# Degree of spin polarisation near the Fermi level, density of states near the Fermi level and net spin moment per atom of crystals that contain palladium

I calculated the degree of spin polarisation near the Fermi level, density of states near the Fermi level and net spin moment per atom of 8 crystals that contain palladium with r2SCAN, using the unnamed plane-wave code, and the table lists the results. Before these calculations I relaxed the crystal structures with a different method, LDA.

| crystal | structure | degree of spin polarisation (%) | DOS within 0.2 eV of the Fermi level (states/eV per atom) | net moment per atom (μB) |
|---|---|---|---|---|
| Mn2CoPd | Pmmm | 42 | 0.754 | 2.29 |
| Fe3NiPdPt | P3m1 | 60 | 0.606 | 1.71 |
| FeCo5Pd2 | P3m1 | 66 | 0.845 | 1.54 |
| Co3Pd | Pmm2 | 63 | 0.661 | 1.46 |
| Co5NiPd2 | P3m1 | 62 | 0.781 | 1.28 |
| Co5Pd2Pt | P3m1 | 57 | 0.780 | 1.24 |
| Co2Ni2Pd | I4mm | 64 | 0.823 | 1.10 |
| Ni3Pd | Pmm2 | 83 | 1.603 | 0.65 |

A higher density of states near the Fermi level mostly goes with a higher degree of spin polarisation near the Fermi level in this table. Compare Mn2CoPd and Fe3NiPdPt. Although the density of states near the Fermi level of Mn2CoPd (0.754 states/eV per atom) is higher than that of Fe3NiPdPt (0.606 states/eV per atom), the degree of spin polarisation near the Fermi level of Mn2CoPd (42 %) is lower than that of Fe3NiPdPt (60 %).